The table lists the substitution energy, distance to the site's neighbours and change in volume per atom of 11 point defects in crystals that contain molybdenum, calculated with PET-MAD-S 1.6+D3(BJ) in UPET 0.3.1.

| crystal | crystal structure | defect | substitution energy (eV) | mean distance to neighbours (Å) | change in volume (%) |
|---|---|---|---|---|---|
| WMoS4 | R3m | As-doped, +1% biaxial strain in the (0001) plane, cell of 24 atoms | 1.71 | 2.548 | 0.320 |
| WMoSe2S2 | P3m1 | N-doped, cell of 24 atoms | 1.54 | 2.025 | -1.098 |
| MoSeS | P-6m2 | Sb-doped, cell of 36 atoms | 1.49 | 2.771 | 1.537 |
| WMoTeS3 | P3m1 | P-doped, cell of 36 atoms | 1.46 | 2.424 | 0.246 |
| Mo4Se5S3 | P3m1 | As-doped, cell of 36 atoms | 1.45 | 2.559 | 0.317 |
| Mo4Se7S | P3m1 | As-doped, cell of 36 atoms | 1.03 | 2.545 | -0.263 |
| WMo3S8 | Pmm2 | Br-doped, cell of 24 atoms | 1.00 | 2.594 | 0.828 |
| MoSe2 | R3m | As-doped, cell of 36 atoms | 0.98 | 2.544 | -0.396 |
| Mo4Te3Se2S3 | Cm | I-doped, cell of 24 atoms | 0.47 | 2.772 | 0.292 |
| Mo2TeS3 | P-6m2 | As-doped, cell of 36 atoms | -0.22 | 2.513 | -0.647 |
| Mo4Te3Se5 | P3m1 | S-doped, cell of 36 atoms | -0.39 | 2.420 | -0.466 |

The change in volume per atom ranges from -1.098 % for N-doped WMoSe2S2 to 1.537 % for Sb-doped MoSeS. As a tendency, the change in volume per atom increases with the distance to the site's neighbours. As-doped MoSe2 has a larger distance to the site's neighbours than P-doped WMoTeS3, 2.544 Å against 2.424 Å. Its change in volume per atom is nevertheless smaller, -0.396 % against 0.246 %. The distance to the site's neighbours is almost equal for Sb-doped MoSeS and I-doped Mo4Te3Se2S3, at 2.771 Å and 2.772 Å. Their changes in volume per atom differ clearly, at 1.537 % and 0.292 %.